# Calculated work function and mean nearest-neighbour distance of films with (010) faces that contain germanium

The values in the table were not taken from experiment but calculated with PBEsol in the unnamed code: they gave the work function and mean nearest-neighbour distance of 11 films with (010) faces that contain germanium.

\begin{tabular}{lrrrr}
\hline
crystal & crystal structure & film & work function (eV) & mean nearest-neighbour distance (Å) \\
\hline
PtIrSiGe(010) & Pmc2\_1 & 18.2 Å & 4.93 & 2.4176 \\
Co4SiGe3(010) & Cm & 9.1 Å & 4.92 & 2.3022 \\
GeC3N4(010) & – & 11 Å, Ge at the surface & 4.87 & 1.4887 \\
NiPtSiGe(010) & Pmn2\_1 & 10.8 Å & 4.77 & 2.3701 \\
W2MoSi5Ge(010) & Cm & 4.5 Å & 4.56 & 2.5050 \\
W3Si5Ge(010) & Fmm2 & 13.7 Å & 4.44 & 2.5417 \\
SiGe3SnPb2C(010) & Amm2 & 20.7 Å & 4.41 & 2.3532 \\
NiPdGe2(010) & Pmc2\_1 & 12.0 Å & 4.37 & 2.3964 \\
Ti2SiGe(010) & – & 7 Å, Ge at the surface & 4.05 & 2.6133 \\
HfTiGe2(010) & P2\_1/m & 7.6 Å & 3.79 & 2.5690 \\
Sr2LiGe3(010) & Pnnm & 11.7 Å & 2.50 & 2.7818 \\
\hline
\end{tabular}

Of all entries, Sr2LiGe3(010) had the largest mean nearest-neighbour distance (2.7818 Å) and GeC3N4(010) the smallest mean nearest-neighbour distance (1.4887 Å). The table showed a tendency for the mean nearest-neighbour distance to be smaller in crystals whose work function was larger. For PtIrSiGe(010) compared with SiGe3SnPb2C(010), the tendency was reversed. The work function was 4.93 eV against 4.41 eV, while the mean nearest-neighbour distance was 2.4176 Å against 2.3532 Å, so PtIrSiGe(010) had the larger work function and still the larger mean nearest-neighbour distance. A useful comparison was that of Co4SiGe3(010) with GeC3N4(010). Their work functions of 4.92 eV and 4.87 eV were almost equal, while their mean nearest-neighbour distances of 2.3022 Å and 1.4887 Å were not.